# Crystals that contain chlorine and their computed elastic constant C13, longitudinal speed of sound and density

Here is what I got for 8 crystals that contain chlorine. The table lists their elastic constant C13, longitudinal speed of sound and density, all calculated with PBEsol in Quantum ESPRESSO 7.5.

<table>
<tr><th>crystal</th><th>structure</th><th>C13 (GPa)</th><th>longitudinal speed of sound (km/s)</th><th>density (g/cm³)</th></tr>
<tr><td>ZrBN2Cl</td><td>I-4m2</td><td>95</td><td>6.794</td><td>4.1</td></tr>
<tr><td>Tl2BrCl</td><td>P4/mmm</td><td>20</td><td>2.389</td><td>7.7</td></tr>
<tr><td>CsRbICl</td><td>P4mm</td><td>4</td><td>2.215</td><td>3.4</td></tr>
<tr><td>CsClO3</td><td>R3m</td><td>10</td><td>2.689</td><td>3.7</td></tr>
<tr><td>Cs3BrCl2</td><td>P-6m2</td><td>10</td><td>2.423</td><td>3.6</td></tr>
<tr><td>LaCl3</td><td>P6_3/m</td><td>30</td><td>3.930</td><td>3.9</td></tr>
<tr><td>Ba2CuClO2</td><td>R-3m</td><td>34</td><td>3.866</td><td>4.6</td></tr>
<tr><td>NaLiCl2</td><td>P4/mmm</td><td>15</td><td>5.007</td><td>2.2</td></tr>
</table>

As a rough trend, the entries with a higher elastic constant C13 also have a higher density. It doesn't hold for every pair. For ZrBN2Cl I get an elastic constant C13 of 95 GPa and a density of 4.1 g/cm³, for Tl2BrCl an elastic constant C13 of 20 GPa and a density of 7.7 g/cm³, so ZrBN2Cl has the higher elastic constant C13 but its density is lower. Of all the entries, Tl2BrCl comes out with the highest density (7.7 g/cm³), while the lowest density belongs to NaLiCl2 (2.2 g/cm³).